# Crystals of space group C2/m: formation energies

The table lists formation energies for 6 crystals of space group C2/m, calculated with r2SCAN in GPAW. The column of mean atomic mass was taken from the formulas, not computed.

| crystal | mean atomic mass (u) | formation energy (eV/atom) |
|---|---|---|
| Al5InN6 | 28 | −1.025 |
| Na6ZnSn2 | 49 | −0.224 |
| TaW6 | 183 | −0.050 |
| NbNO | 41 | −1.969 |
| GaIn5Sb6 | 115 | −0.035 |
| TiTa5C6 | 85 | −0.812 |

The formation energy is highest for GaIn5Sb6 at −0.035 eV/atom and lowest for NbNO at −1.969 eV/atom. Crystals with a higher mean atomic mass mostly have a higher formation energy as well. TaW6 and GaIn5Sb6 go against this: TaW6 has the higher mean atomic mass (183 u against 115 u), yet its formation energy is lower, −0.050 eV/atom against −0.035 eV/atom.